This covers 9 crystals of three elements. The maximum zone-centre phonon frequency without LO shift, density, shear modulus and minimum optical phonon frequency in the table were all obtained from MACE-MPA-0 calculations in MACE.

```
crystal	max. phonon at Γ, no LO shift (cm⁻¹)	density (g/cm³)	shear modulus (GPa)	min. optical phonon at Γ (cm⁻¹)
Nb2AsP (Imm2)	290.2	7.3	99.84	125.4
GaAlAs2 (P-4m2)	331.1	4.3	34.14	92.8
LaBiO4 (C2/c)	567.5	7.5	47.79	88.0
VW2Si6 (Immm)	391.2	8.1	166.26	116.3
HfTiC (R3m)	466.0	9.0	62.77	156.8
In2Pt8Te (P4/mmm)	162.6	16.5	42.80	43.1
Zn5HgTe6 (P3m1)	179.1	5.8	19.30	21.8
In2NiAg (P2/m)	198.4	8.1	30.50	38.2
TaMoB4 (Pmmm)	771.5	9.8	189.89	71.8
```

The highest shear modulus here belongs to TaMoB4, at 189.89 GPa. The lowest shear modulus belongs to Zn5HgTe6, at 19.30 GPa. There is a general tendency for the shear modulus to be higher where the maximum zone-centre phonon frequency without LO shift is higher, with some exceptions. A case that breaks the pattern is LaBiO4. Its maximum zone-centre phonon frequency without LO shift is higher than that of Nb2AsP (567.5 cm⁻¹ vs. 290.2 cm⁻¹), and still its shear modulus is lower, 47.79 GPa against 99.84 GPa for Nb2AsP.